## Calculated volume per atom and density across crystals of three elements

Here we have 8 crystals of three elements. Their volume per atom and density were computed with PW91, using VASP. The formula alone gives the mean atomic mass, so that column does not depend on the calculations. Keep in mind that volumes from PW91 tend to be slightly larger than measured ones, which makes the densities slightly too low.

| crystal | structure | volume per atom (Å³) | density (g/cm³) | mean atomic mass (u) |
|---|---|---|---|---|
| Li3BrO | Pm-3m | 12.59 | 3.08 | 23 |
| SrAuSi3 | I4mm | 19.83 | 6.18 | 74 |
| BPO4 | I-4 | 11.00 | 2.66 | 18 |
| KNbO3 | cubic perovskite | 13.03 | 4.59 | 36 |
| Sr3SnO | Pm-3m | 27.64 | 4.78 | 80 |
| LaRhGe3 | I4mm | 20.28 | 7.53 | 92 |
| TlCu2S2 | I4/mmm | 19.09 | 6.88 | 79 |
| BaTiO3 | Amm2 | 13.47 | 5.75 | 47 |

On the whole, the density follows the mean atomic mass: a crystal with a higher mean atomic mass usually has a higher density. The tendency does not hold for Sr3SnO and SrAuSi3. The mean atomic mass is 80 u for Sr3SnO and 74 u for SrAuSi3, while the density is 4.78 g/cm³ and 6.18 g/cm³ respectively, so the density of Sr3SnO is lower. The volume per atom is 27.64 Å³ for Sr3SnO and 19.83 Å³ for SrAuSi3. This extra room is what makes Sr3SnO the less dense crystal, despite its heavier atoms. Averaged over the 5 crystals that contain oxygen, the density is 4.17 g/cm³, compared with 6.86 g/cm³ for the rest.